Crystals of space group P3m1 that contain nitrogen: calculated lattice parameter a and elastic constant C33

The values of lattice parameter a and elastic constant C33 below were calculated, not measured. They cover 14 crystals of space group P3m1 that contain nitrogen and were obtained with PET-OMAD-S in UPET 0.3.1.

| crystal | a (Å) | C33 (GPa) |
|---|---|---|
| AlIn3N4 | 3.42 | 263.1 |
| Ga2InBiN2 | 3.32 | 122.2 |
| YSc2In3N6 | 3.29 | 327.4 |
| AlGaInN3 | 3.27 | 349.6 |
| ZrHf2C2N | 3.25 | 416.2 |
| Zr5HfCN5 | 3.23 | 375.4 |
| AlGa4InN6 | 3.22 | 349.3 |
| ScAl2Ga3N6 | 3.20 | 328.0 |
| GaB2SbN2 | 3.19 | 333.0 |
| MgSiN2 | 3.09 | 320.8 |
| HfTiVN3 | 3.06 | 395.2 |
| ZnSiN2 | 3.05 | 386.9 |
| ZrMoN2 | 2.95 | 601.0 |
| TiNb2Mo3N6 | 2.86 | 688.7 |

- AlIn3N4 has the largest lattice parameter a in the table, at 3.42 Å. TiNb2Mo3N6 has the smallest, at 2.86 Å.
- As a tendency, a higher elastic constant C33 goes with a smaller lattice parameter a.
- The tendency does not hold for AlGaInN3 and MgSiN2. AlGaInN3 has a higher elastic constant C33 (349.6 GPa vs. 320.8 GPa). Its lattice parameter a is nonetheless larger (3.27 Å vs. 3.09 Å).
- The 5 crystals that contain indium have a mean lattice parameter a of 3.30 Å. The others average 3.10 Å.